## Crystals of space group P-43m: lattice parameter a, maximum zone-centre phonon frequency without LO shift, minimum optical phonon frequency and band gap

Below are 6 crystals of space group P-43m. For each, the table gives lattice parameter a, maximum zone-centre phonon frequency without LO shift, minimum optical phonon frequency and band gap as calculated with revPBE in SIESTA.

```
crystal,a (Å),"max. phonon at Γ, no LO shift (cm⁻¹)",min. optical phonon at Γ (cm⁻¹),band gap (eV)
ZrHf3O8,5.151,700,-137,4.301
GaAl3N4,4.456,684,238,3.381
Sc3GaN4,4.846,607,195,1.964
Y3GaN4,5.143,555,144,0.480
GaIn3N4,4.989,552,109,0.000
AlBi3N4,5.343,506,-38,0.000
```

The maximum zone-centre phonon frequency without LO shift follows the band gap in most cases. A larger band gap tends to mean a higher maximum zone-centre phonon frequency without LO shift. Band gaps from revPBE are usually smaller than measured ones. A negative value in this table stands for an imaginary phonon frequency. It means the structure is not stable in this form.